Listed below are 10 crystals that contain titanium, each with its maximum atomic spin moment, density and volume per atom as calculated with PBE in CP2K.

```
crystal             max. spin moment of an atom (μB)  density (g/cm³)  volume per atom (Å³)
KTiSO (Pmm2)                                    1.11             2.50                22.448
TiS (zinc blende)                               0.86             3.25                20.429
TiV3O6 (R3m)                                    0.90             2.47                19.947
TiTaCoRu (P4mm)                                 1.43            10.98                14.701
TiVP2 (Imm2)                                    0.28             4.62                14.435
TiCo6Si3Ge3 (P3m1)                              0.16             7.24                12.415
Ti3VO8 (Cm)                                     1.02             3.68                12.133
TiAl3N4 (Pm)                                    1.00             3.44                11.146
ScTiAl2O6 (P-3m1)                               1.05             3.89                10.356
TiCrCN (Pmmm)                                   2.53             5.54                 9.437
```

Of the crystals listed, TiCrCN has the largest maximum atomic spin moment, 2.53 μB, and TiCo6Si3Ge3 the smallest, 0.16 μB. In this table the maximum atomic spin moment and the volume per atom show no clear relation.